The table below lists the band gap and density of 15 crystals of space group P-43m, all calculated with WC in SIESTA.

| crystal | band gap (eV) | density (g/cm³) |
|---|---|---|
| Sc3AlN4 | 2.505 | 3.400 |
| Cu3AgI4 | 1.343 | 5.974 |
| GaAl3N4 | 3.326 | 3.976 |
| Mg3SbAsP4 | 0.000 | 2.996 |
| Al3GaSb4 | 0.455 | 4.481 |
| Al4Sb3P | 0.863 | 3.852 |
| ZnCd3Te4 | 0.798 | 5.759 |
| Si5Ge3 | 0.443 | 3.472 |
| GaIn3Bi4 | 0.000 | 7.029 |
| Si5C3 | 0.000 | 2.885 |
| GaIn3As4 | 0.000 | 5.428 |
| Li4Zn4PN3 | 0.000 | 4.539 |
| Ga3AlN4 | 2.322 | 5.379 |
| Cd3PbTe4 | 0.462 | 5.938 |
| GaIn3P4 | 0.764 | 4.565 |

Look at GaIn3As4 next to Ga3AlN4. Both have about the same density (5.428 g/cm³ against 5.379 g/cm³), but the band gap is 0.000 eV for GaIn3As4 and 2.322 eV for Ga3AlN4. Next, look at density against band gap. Here the values do not follow any clear pattern.